Below you will find 10 films that contain sulfur. Their mean nearest-neighbour distance, ionisation energy, minimum direct gap and surface energy were calculated with HSE06, and VASP was the program used.

```
crystal            crystal structure    film  mean nearest-neighbour distance (Å)  ionisation energy (eV)  minimum direct gap (eV)  surface energy (J/m²)
K2S3(100)                     Cmc2_1   3.6 Å                               2.4488                     5.3                     2.76                   0.26
MgS(11-20)                  wurtzite  14.1 Å                               2.4097                     7.2                     4.53                   0.59
AgPbAsS3(001)                 P2_1/c  10.8 Å                               2.3936                     5.9                     2.49                   0.22
RhSbS(001)                     P2_13  12.0 Å                               2.4034                     5.3                     0.89                   1.08
CdZnS2(110)                    I-42d   4.0 Å                               2.3137                     6.7                     3.46                   0.34
Ga4CdSb4S(11-20)                 R3m   4.3 Å                               2.5225                     5.3                     2.12                   0.39
Cu2SiSeS2(010)                  Imm2  16.5 Å                               2.1938                     5.3                     1.45                   0.26
SnS2(110)                      I-42d   8.1 Å                               2.3299                     7.3                     2.79                   0.56
MgZn3Cd2S6(10-10)               P31m   5.9 Å                               2.3321                     6.8                     3.59                   0.40
ZnHgS2(11-20)                    R3m   7.9 Å                               2.3483                     6.5                     2.37                   0.25
```

A quick scan shows that the minimum direct gap ranges from 0.89 eV for RhSbS(001) up to 4.53 eV for MgS(11-20). As a general pattern, the ionisation energy tends to be higher where the minimum direct gap is larger. Some crystals may not follow it. Not every pair follows it. Compare K2S3(100) and ZnHgS2(11-20): the minimum direct gap of K2S3(100) is 2.76 eV, that of ZnHgS2(11-20) is 2.37 eV, but for the ionisation energy we find 5.3 eV for K2S3(100) and 6.5 eV for ZnHgS2(11-20), so the ionisation energy of K2S3(100) is lower. Even with almost the same minimum direct gap, 2.76 eV for K2S3(100) and 2.79 eV for SnS2(110), these two crystals differ clearly in ionisation energy, at 5.3 eV and 7.3 eV.